# Calculated mean nearest-neighbour distance and surface energy of films with (10-10) faces that contain palladium

This page collects mean nearest-neighbour distance and surface energy for 13 films with (10-10) faces that contain palladium. All values come from MACE-MPA-0 calculations in MACE.

```
crystal,crystal structure,film,mean nearest-neighbour distance (Å),surface energy (J/m²)
PdSb(10-10),NiAs type,14.3 Å,2.738,0.576
CuPd3Sn4(10-10),P-3m1,10.7 Å,2.690,0.731
Pd2Te3(10-10),R-3,8.1 Å,2.636,0.425
LaZnPd2(10-10),P6_3/mmc,3.8 Å,2.629,1.221
MnPdGe(10-10),P-62m,16.2 Å,2.575,1.245
FePd(10-10),R-3m,3.9 Å,2.532,1.626
CoPd(10-10),NiAs type,9.2 Å,2.528,1.474
Pd6SiGe2(10-10),P-62m,5.8 Å,2.497,1.245
NiPd(10-10),P-3m1,9.2 Å,2.491,1.448
Ni2Pd(10-10),CdI2 type,9.1 Å,2.461,1.859
Co2Pd(10-10),CdI2 type,4.6 Å,2.421,1.919
Pd2Si(10-10),P-62m,5.7 Å,2.417,1.404
NiPdSi(10-10),P-62m,21.1 Å,2.358,1.657
```

Co2Pd(10-10) shows the highest surface energy in the table, at 1.919 J/m², while Pd2Te3(10-10) has the lowest, at 0.425 J/m². Most crystals that have a larger mean nearest-neighbour distance show a lower surface energy. Compare FePd(10-10) with Pd2Si(10-10): FePd(10-10) has the larger mean nearest-neighbour distance, 2.532 Å against 2.417 Å, while its surface energy of 1.626 J/m² is higher than the 1.404 J/m² of Pd2Si(10-10). The tendency also fails for Co2Pd(10-10) and NiPdSi(10-10). Co2Pd(10-10) reaches a larger mean nearest-neighbour distance than NiPdSi(10-10), 2.421 Å against 2.358 Å, and still ends up with a higher surface energy: 1.919 J/m² compared with 1.657 J/m². On average, the surface energy comes to 1.655 J/m² for the 3 crystals that contain nickel and to 1.187 J/m² for the rest. Pd2Te3(10-10) and LaZnPd2(10-10) show that a similar mean nearest-neighbour distance (2.636 Å and 2.629 Å) can go with clearly different surface energies (0.425 J/m² and 1.221 J/m²).